Below are the minimum optical phonon frequency, maximum zone-centre phonon frequency without LO shift, density and band gap of 11 crystals that contain oxygen. They were calculated, not measured. The method was PBEsol, and the program was VASP 6.6.1.

| crystal | structure | min. optical phonon at Γ (cm⁻¹) | max. phonon at Γ, no LO shift (cm⁻¹) | density (g/cm³) | band gap (eV) |
|---|---|---|---|---|---|
| Si3SnO8 | P-4 | 23.3 | 1107 | 2.801 | 3.87 |
| RbO3F | R3m | -162.2 | 992 | 2.621 | 2.35 |
| TiSnO4 | I4_1/amd | -107.7 | 881 | 5.268 | 2.70 |
| MgZnMo2O8 | P2 | 99.2 | 870 | 5.225 | 2.37 |
| AgPO3 | Fd-3m | -66.6 | 824 | 6.419 | 0.61 |
| RbO | P6_3/mmc | 54.9 | 807 | 4.106 | 2.09 |
| HfNbO4 | P-4m2 | 60.2 | 657 | 8.810 | 0.00 |
| CuBiO2 | R-3m | 59.5 | 622 | 7.400 | 0.43 |
| NaScPd6O8 | Pm-3 | 126.1 | 614 | 7.548 | 0.00 |
| BaSnO2 | P2_1/c | 48.2 | 581 | 6.157 | 1.41 |
| Li4I2O | I4/mmm | 64.1 | 568 | 3.951 | 4.18 |

No crystal in the table exceeds the density of HfNbO4, which is 8.810 g/cm³. None falls below that of RbO3F, which is 2.621 g/cm³. Where the density is higher, the band gap is mostly smaller. An exception appears with TiSnO4 and RbO3F. With 5.268 g/cm³, TiSnO4 has the higher density, while RbO3F has 2.621 g/cm³. The band gap of TiSnO4, 2.70 eV, is larger than the 2.35 eV of RbO3F. Negative entries in the phonon table stand for imaginary frequencies. An imaginary frequency means that the structure is not stable in this form.